## Calculated density of states near the Fermi level and lattice parameter a for crystals with the rock-salt structure

Here are 17 crystals with the rock-salt structure with their density of states near the Fermi level and lattice parameter a. Every value comes from a WC calculation in GPAW 26.7.0.

```
crystal,DOS within 0.2 eV of the Fermi level (states/eV per atom),a (Å)
AlAs,0.4,5.2606
BP,0.4,4.3026
PtSe,0.5,5.2281
MnN,0.6,4.0635
InAs,0.6,5.6509
PdSe,0.6,5.2181
GeC,0.4,4.3547
VN,0.8,4.0930
NbAs,0.9,5.2203
YS,0.4,5.4586
HgTe,0.6,6.0175
CdTe,0.4,5.9899
ZrN,0.3,4.5486
SnN,0.5,4.8330
YHg,1.3,6.0644
CdSe,0.3,5.6282
ScSe,0.6,5.4006
```

Looking at lattice parameter a, the range runs from 4.0635 Å for MnN up to 6.0644 Å for YHg. Knowing the density of states near the Fermi level here tells you little about the lattice parameter a. The mean lattice parameter a is 4.3845 Å for the 4 crystals that contain nitrogen and 5.3688 Å for all the others.